## Mean nearest-neighbour distance and ionisation energy of sheets that contain tellurium

The table lists the mean nearest-neighbour distance and ionisation energy of 14 sheets that contain tellurium. All values were calculated with LAK in VASP.

```
crystal	mean nearest-neighbour distance (Å)	ionisation energy (eV)
PbSb2Te4	3.16	5.264
InTe	2.89	5.572
MoTeSe	2.62	5.134
SbAsTe2Se	2.93	5.046
SrBiTe2F	2.82	5.426
AlTe	2.63	4.947
GeBiSbTe4	3.07	5.161
Sb2Te3	3.09	5.128
Bi2Te3	3.16	5.625
BiSb5Te9	3.09	5.144
GaTe	2.62	5.454
Pt2SnTe2Se2S2	2.53	5.851
WTeSe	2.62	4.879
Pt2SnTe4S2	2.58	5.562
```

In this set, the mean nearest-neighbour distance did not follow the ionisation energy in any clear way.